## Overview of the shear modulus, Debye temperature and longitudinal speed of sound of crystals that contain tin

Using UPET with PET-OMat-S, I obtained the shear modulus, Debye temperature and longitudinal speed of sound of 15 crystals that contain tin, listed in the table below. Whether all of these crystals can be prepared is not something these calculations show. Several exist only as hypothetical structures.

| crystal | shear modulus (GPa) | elastic Debye temperature (K) | longitudinal speed of sound (km/s) |
|---|---|---|---|
| Fe5NiGeSn (Amm2) | 54.3 | 358 | 4.73 |
| Nb3Ni3Si2GeSn (Pm) | 53.2 | 358 | 5.47 |
| Si9Ge2Sn (Cm) | 51.3 | 467 | 6.67 |
| VCoSn (half-Heusler) | 45.6 | 320 | 5.06 |
| Co2Pt2SiSn3 (Pm) | 45.5 | 267 | 4.23 |
| GeSn4C3 (P-4m2) | 42.7 | 323 | 4.75 |
| Si5GeSn2 (Amm2) | 41.6 | 375 | 5.61 |
| TiCoSn (P6_3/mmc) | 40.0 | 300 | 4.80 |
| Ni3Sn2BiSb (Cm) | 36.8 | 249 | 3.89 |
| Si3Ge3Sn2 (Cm) | 36.0 | 321 | 4.86 |
| Ni3Cu2AuSn2 (Pm) | 33.3 | 245 | 4.11 |
| NiAuSn2 (R3) | 24.0 | 190 | 3.51 |
| SnBi (rock salt) | 14.8 | 140 | 2.84 |
| KSnAs (P6_3mc) | 14.4 | 197 | 3.29 |
| SrCdSn2P4 (I-4) | 10.5 | 177 | 3.73 |

As a rule, though with some exceptions, I find a higher longitudinal speed of sound for crystals whose Debye temperature is higher. The tendency does not hold for Fe5NiGeSn and VCoSn. The Debye temperature of Fe5NiGeSn is higher (358 K, against 320 K for VCoSn). Its longitudinal speed of sound is lower (4.73 km/s, against 5.06 km/s). Likewise, KSnAs does not follow the trend when compared with SrCdSn2P4. With a Debye temperature of 197 K, KSnAs exceeds the 177 K of SrCdSn2P4, while its longitudinal speed of sound (3.29 km/s) is lower than the 3.73 km/s found for SrCdSn2P4. Separating the 6 crystals that contain germanium from the rest gives mean longitudinal speeds of sound of 5.35 km/s and 3.94 km/s, respectively.